Listed in this table are 16 crystals that contain iron, together with their transverse speed of sound, maximum atomic spin moment and shear modulus. All values were calculated with PBEsol using the unnamed code.

| crystal | transverse speed of sound (km/s) | max. spin moment of an atom (μB) | shear modulus (GPa) |
|---|---|---|---|
| FeSb3 (Im-3) | 2.52 | 0.90 | 47.9 |
| MnFeF6 (R-3) | 2.69 | 3.63 | 24.6 |
| AlFe6Ge2 (P-62m) | 2.32 | 2.17 | 42.6 |
| FeCoRuGe (P3m1) | 2.93 | 2.91 | 84.2 |
| InFeCo2 (Heusler) | 2.72 | 2.84 | 69.8 |
| FeCu3Se2S2 (Cmm2) | 1.99 | 2.49 | 20.3 |
| Li2FeO2 (Immm) | 3.87 | 1.71 | 54.0 |
| MnFeC2O6 (R32) | 3.22 | 4.15 | 40.7 |
| V2AlFe3 (P4/mmm) | 3.96 | 0.84 | 113.2 |
| FeBi2 (I4/mcm) | 1.50 | 2.48 | 26.5 |
| TaFeRu2 (Heusler) | 2.93 | 3.17 | 110.2 |
| MnFe (CsCl type) | 3.64 | 1.68 | 114.5 |
| Fe2CoPb (F-43m) | 2.03 | 2.76 | 47.9 |
| Fe6SiGeB (P-6) | 3.53 | 2.22 | 96.3 |
| FeCoRuGe (R-3m) | 2.47 | 2.92 | 59.7 |
| FeGe2 (P4/mmm) | 3.25 | 0.17 | 83.5 |

The values of transverse speed of sound lie between 1.50 km/s, found for FeBi2, and 3.96 km/s, found for V2AlFe3. In general, a higher shear modulus is accompanied by a higher transverse speed of sound, though the relation is not strict. Compare TaFeRu2 and Li2FeO2: the shear modulus is higher for TaFeRu2 (110.2 GPa against 54.0 GPa), whereas the transverse speed of sound of TaFeRu2 is lower (2.93 km/s against 3.87 km/s). This does not follow the tendency.